# The maximum atomic spin moment and outward shift of the neighbours of niobium vacancies

The following table gives calculated values for 8 niobium vacancies: the maximum atomic spin moment and outward shift of the neighbours, obtained with r2SCAN in the unnamed code.

```
crystal     crystal structure                                             defect  max. spin moment of an atom (μB)  mean outward shift of neighbours (Å)
Nb2O5                       –  Nb vacancy (5-fold site), sheet, cell of 27 atoms                              0.75                                  0.54
Li2TaNbO6                  R3                       Nb vacancy, cell of 39 atoms                              0.96                                  0.25
Ba3Nb2ZnO9              P-3m1                       Nb vacancy, cell of 29 atoms                              0.88                                  0.24
NbVO4                  I4_1md                       Nb vacancy, cell of 35 atoms                              1.46                                  0.17
Na2TaNbO6                  R3                       Nb vacancy, cell of 39 atoms                              0.78                                  0.14
NbAlCo2               Heusler                       Nb vacancy, cell of 31 atoms                              1.05                                  0.05
Nb2Co9W                   R3m         Nb vacancy (site 2 of 2), cell of 35 atoms                              1.48                                 -0.12
NbCu3S4                 P-43m                       Nb vacancy, cell of 31 atoms                              0.11                                 -0.12
```

Sorting the crystals by outward shift of the neighbours leaves the maximum atomic spin moment without any clear order, so the two appear unrelated in this set. If we take only the 5 crystals that contain oxygen, the mean outward shift of the neighbours is 0.27 Å. The crystals outside this group give a mean of -0.06 Å.